**Calculated birefringence, static permittivity and entropy at 298 K of crystals that contain titanium**

Set out below are the birefringence, static permittivity and entropy at 298 K of 7 crystals that contain titanium. Every value was calculated with VASP, using PBEsol.

| crystal | birefringence, extraordinary less ordinary index | static relative permittivity | entropy at 298 K (J/(K·mol of atoms)) |
|---|---|---|---|
| TiO2 (I4_1/amd) | -0.113 | 48.55 | 17.30 |
| TiNiGe (half-Heusler) | 0.000 | 27.78 | 25.46 |
| TiPdGe (half-Heusler) | 0.000 | 26.34 | 29.55 |
| TiPtSn (half-Heusler) | 0.000 | 25.29 | 33.07 |
| TiPtSi (half-Heusler) | 0.000 | 22.95 | 26.09 |
| CdTiO3 (R-3) | -0.160 | 21.57 | 20.63 |
| MgTiO3 (R-3) | -0.301 | 18.73 | 15.02 |

The extremes of entropy at 298 K are found in TiPtSn (33.07 J/(K·mol of atoms)) and MgTiO3 (15.02 J/(K·mol of atoms)). On the whole, crystals with a higher birefringence also have a higher entropy at 298 K, though the tendency is not without exceptions.

Compare TiO2 with CdTiO3: the birefringence is higher for TiO2 (-0.113, against -0.160), whereas the entropy at 298 K is lower (17.30 J/(K·mol of atoms), against 20.63 J/(K·mol of atoms)). Those crystals that contain oxygen, 3 in number, average 17.65 J/(K·mol of atoms) in entropy at 298 K, whereas the rest average 28.54 J/(K·mol of atoms).